### Table of change in volume per atom and distance to the site's neighbours for point defects in crystals that contain oxygen

The table below lists the change in volume per atom and distance to the site's neighbours of 12 point defects in crystals that contain oxygen, all calculated with SevenNet-0+D3(BJ) in SevenNet 0.13.0.

| crystal | crystal structure | defect | change in volume (%) | mean distance to neighbours (Å) |
|---|---|---|---|---|
| Y2AlGaO6 | R3 | In-doped, cell of 40 atoms | -0.72 | 2.24 |
| MgCdS2O8 | Amm2 | 12.5% N | -0.58 | 1.56 |
| La2O3 | P-3m1 | Ti-doped, cell of 45 atoms | -0.37 | 2.54 |
| NaLiNb2O6 | R3 | F-doped, cell of 40 atoms | 0.28 | 2.24 |
| TiSi2O6 | C2 | N-doped, cell of 36 atoms | 0.61 | 1.75 |
| HfSn3O8 | C2/m | 4.17% N | 0.64 | 2.11 |
| La5YO9 | Cm | N-doped, cell of 30 atoms | 0.64 | 2.38 |
| LiAlO2 | R-3m | 7.69% Cd, +1% biaxial strain in the (0001) plane | 0.78 | 2.17 |
| BaTiO3 | Amm2 | Sn-doped, cell of 40 atoms | 1.07 | 2.09 |
| LuVO4 | I4_1/amd | P-doped, cell of 36 atoms | 1.91 | 2.06 |
| CrO3 | Ama2 | Cl-doped, cell of 32 atoms | 5.02 | 2.08 |
| MgTiO3 | R-3 | 16.7% P | 14.41 | 2.51 |

Change in volume per atom and distance to the site's neighbours don't follow each other in any obvious way here. The largest distance to the site's neighbours belongs to Ti-doped La2O3 (2.54 Å), the smallest to MgCdS2O8 with 12.5% N (1.56 Å).